The table lists the Sommerfeld coefficient and maximum instantaneous d-shell moment of 10 crystals of space group Im-3m, calculated with PBEsol+DMFT in w2dynamics. Before these calculations, the crystal structures were relaxed with r2SCAN. The calculations assume a paramagnet at 600 K. The mean atomic mass needed no calculation beyond the formula.

```
crystal    mean atomic mass (u)  Sommerfeld coefficient γ (mJ/(K²·mol of atoms))  max. instantaneous moment of a d shell (μB)
MnGa4Ir3                 113.81                                            3.844                                         2.48
HfV3Co4                   70.88                                           13.149                                         2.06
MnGa4                     66.77                                            3.792                                         2.00
V3W5                     134.00                                            1.304                                         1.78
Ti3NbAl12                 35.02                                            1.837                                         1.73
Ta3NbAl12                 59.97                                            1.496                                         1.72
TiNi4Ge3                  62.57                                            2.667                                         1.63
Ga4Co3Ir                  80.99                                            2.493                                         1.39
GaNi4Ge3                  65.30                                            1.074                                         0.96
Pd3Sn7                   115.02                                            1.159                                         0.72
```

MnGa4Ir3 had the largest maximum instantaneous d-shell moment, 2.48 μB, and Pd3Sn7 the smallest, 0.72 μB. As a tendency, crystals with a larger maximum instantaneous d-shell moment also showed a larger Sommerfeld coefficient. A counterexample was V3W5 compared with TiNi4Ge3. Its maximum instantaneous d-shell moment of 1.78 μB exceeded the 1.63 μB of TiNi4Ge3, but its Sommerfeld coefficient of 1.304 mJ/(K²·mol of atoms) was smaller than the 2.667 mJ/(K²·mol of atoms) of TiNi4Ge3.